For 7 crystals of four elements, the shear modulus, mean nearest-neighbour distance, bulk modulus and density of states near the Fermi level were computed at the rVV10 level with the unnamed plane-wave code. The table gives the results.

```
crystal     structure  shear modulus (GPa)  mean nearest-neighbour distance (Å)  bulk modulus (GPa)  DOS within 0.2 eV of the Fermi level (states/eV per atom)
TiSn2Se2S4       C2/m                   19                               2.5718               36.52                                                      0.231
WSnSe2S2         P3m1                   23                               2.5937               41.88                                                      0.278
MnFePBr          Pmm2                   22                               2.3392               42.65                                                      0.649
TaMoTe2S2        P3m1                   26                               2.5871               47.69                                                      0.580
ReMoSeS3           Pm                   28                               2.4387               49.60                                                      0.533
Pt2TeSe2S        P3m1                   29                               2.5795               53.76                                                      0.328
Ba2TiRuO6      P4/mmm                   95                               2.1732              162.20                                                      0.375
```

Ba2TiRuO6 reaches the highest shear modulus in the table (95 GPa), while TiSn2Se2S4 has the lowest (19 GPa). The shear modulus and the bulk modulus tend to move together. Where the shear modulus is higher, the bulk modulus is mostly higher too. Compare WSnSe2S2 and MnFePBr: the shear modulus is 23 GPa for WSnSe2S2 and 22 GPa for MnFePBr, while the bulk modulus is 41.88 GPa and 42.65 GPa. Against the tendency, the bulk modulus of WSnSe2S2 is lower. The mean shear modulus is 25 GPa for the 4 crystals that contain selenium and 48 GPa for the remaining ones.